Here we collect 12 manganese-doped crystals and list their substitution energy, gap between filled and empty levels and maximum atomic spin moment. All values were calculated with r2SCAN, using VASP.

| crystal | crystal structure | defect | substitution energy (eV) | gap between filled and empty levels (eV) | max. spin moment of an atom (μB) |
|---|---|---|---|---|---|
| Ge3N4 | Fd-3m | Mn-doped, cell of 28 atoms | -1.151 | 1.727 | 2.9 |
| CdS | rock salt | Mn-doped, cell of 32 atoms | -0.608 | 0.348 | 4.5 |
| Cd4SeS3 | Pmm2 | Mn-doped, cell of 32 atoms | -0.576 | 1.254 | 4.4 |
| Zn2CdHgS4 | P3m1 | Mn-doped, cell of 32 atoms | -0.346 | 1.157 | 4.4 |
| Cu2ZnSnS4 | I-42m | Mn-doped, cell of 32 atoms | -0.336 | 0.000 | 4.0 |
| CdTe | wurtzite | Mn-doped, cell of 36 atoms | -0.059 | 1.183 | 4.4 |
| InN | wurtzite | Mn-doped, cell of 36 atoms | 0.276 | 0.000 | 3.7 |
| YGa2N3 | P3m1 | Mn-doped, cell of 24 atoms | 0.876 | 0.000 | 3.7 |
| TaRuSb | half-Heusler | Mn-doped, cell of 24 atoms | 1.506 | 0.000 | 1.5 |
| SiC | zinc blende | Mn-doped, cell of 32 atoms | 2.966 | 0.000 | 3.0 |
| Al2O3 | R-3c | Mn-doped, cell of 40 atoms | 3.825 | 0.795 | 3.7 |
| CaF2 | fluorite | Mn-doped, cell of 24 atoms | 4.238 | 5.027 | 4.7 |

The substitution energy and the gap between filled and empty levels of these crystals do not follow each other in any clear way. The mean substitution energy is -0.466 eV for the 4 crystals that contain sulfur and 1.560 eV for all the others. The defects are neutral, and their energies are for atoms exchanged with the pure elements.